Calculations with MACE-MPA-0+D3(BJ) in MACE 0.3.16 give the minimum optical phonon frequency and lattice parameter a of the 6 crystals of space group P-4m2 that contain arsenic collected in the table.

| crystal | min. optical phonon at Γ (cm⁻¹) | a (Å) |
|---|---|---|
| GaIn3As2P2 | 48.2 | 4.141 |
| GaIn3Sb2As2 | 45.2 | 4.389 |
| AlInAs2 | 75.5 | 4.155 |
| In2AsP | 61.7 | 4.257 |
| B2SbAs | 128.9 | 3.510 |
| GaIn3Bi2As2 | 34.5 | 4.424 |

Looking down the column for lattice parameter a, we find the largest value for GaIn3Bi2As2 (4.424 Å) and the smallest for B2SbAs (3.510 Å). There is a tendency for lattice parameter a and minimum optical phonon frequency to run in opposite directions: a larger lattice parameter a generally comes with a lower minimum optical phonon frequency.

An exception is AlInAs2: its lattice parameter a is larger than that of GaIn3As2P2 (4.155 Å against 4.141 Å), yet its minimum optical phonon frequency is higher (75.5 cm⁻¹ against 48.2 cm⁻¹). Dividing the table into the 3 crystals that contain gallium and those that do not gives mean lattice parameter a values of 4.318 Å and 3.974 Å respectively.